# The lattice parameter a and density of states near the Fermi level of crystals of the NiAs type from calculation

The table below lists the lattice parameter a and density of states near the Fermi level of 9 crystals of the NiAs type, all calculated with r2SCAN+D3(BJ) in VASP.

```
crystal   a (Å)  DOS within 0.2 eV of the Fermi level (states/eV per atom)
InTe     4.2713                                                        0.3
CuTe     4.1724                                                        0.5
CuSn     4.1126                                                        0.3
GaTe     4.0431                                                        0.2
AsTe     3.9548                                                        0.5
GaSe     3.7578                                                        0.3
LuS      3.6583                                                        0.5
GaS      3.5602                                                        0.3
AsS      3.4567                                                        0.4
```

The lattice parameter a ranges from 3.4567 Å for AsS up to 4.2713 Å for InTe. The lattice parameter a and the density of states near the Fermi level seem to vary independently in this set of crystals, with no clear pattern linking them. The mean lattice parameter a is 3.5584 Å for the 3 crystals that contain sulfur and 4.0520 Å for all other crystals in the table.